Data on crystals that contain rubidium: maximum zone-centre phonon frequency without LO shift and band gap

The table below lists the maximum zone-centre phonon frequency without LO shift and band gap of 8 crystals that contain rubidium, calculated with PBE in GPAW 26.7.0.

```
crystal    structure  max. phonon at Γ, no LO shift (cm⁻¹)  band gap (eV)
RbF         P6_3/mmc                                   166            4.9
Cs2RbBiF6      Fm-3m                                   441            4.7
CsRbI2          R-3m                                    71            3.8
RbLuO2          R-3m                                   471            3.3
RbYS2           R-3m                                   262            2.4
RbPbIBr2      P4/mmm                                    82            1.4
Rb2WCl6        Fm-3m                                   336            0.0
Rb2TaCl6       Fm-3m                                   330            0.0
```

Sorting the entries by band gap gives no recognizable pattern in the maximum zone-centre phonon frequency without LO shift.